Crystals of three elements: bulk modulus, longitudinal speed of sound, Young's modulus and minimum direct gap

This table contains calculated values of bulk modulus, longitudinal speed of sound, Young's modulus and minimum direct gap for 9 crystals of three elements. All calculations were done in tblite using GFN1-xTB.

\begin{tabular}{lrrrrr}
\hline
crystal & structure & bulk modulus (GPa) & longitudinal speed of sound (km/s) & Young's modulus (GPa) & minimum direct gap (eV) \\
\hline
B4PN3 & Amm2 & 287 & 13.57 & 548 & 1.0 \\
B2PN & Pmn2\_1 & 230 & 12.37 & 443 & 2.1 \\
B2PN & P3m1 & 218 & 12.08 & 413 & 1.2 \\
Si5PbN8 & R-3m & 210 & 8.66 & 377 & 1.9 \\
Si4SnC5 & I-4m2 & 196 & 9.26 & 298 & 2.1 \\
Si5SnC6 & R3 & 192 & 9.42 & 296 & 3.0 \\
Si7PbC8 & F-43m & 192 & 8.99 & 301 & 1.8 \\
B3AsN2 & Cm & 162 & 8.66 & 214 & 2.1 \\
B4AsP3 & Amm2 & 160 & 9.72 & 313 & 1.8 \\
\hline
\end{tabular}

With 287 GPa, B4PN3 has the highest bulk modulus in the table, while B4AsP3 has the lowest, 160 GPa. A higher bulk modulus usually goes together with a higher Young's modulus in this table. Si5SnC6 has a higher bulk modulus than B4AsP3 (192 GPa against 160 GPa), but its Young's modulus is lower (296 GPa against 313 GPa). The 5 crystals that contain nitrogen have a mean bulk modulus of 221 GPa. For the others, the mean is 185 GPa.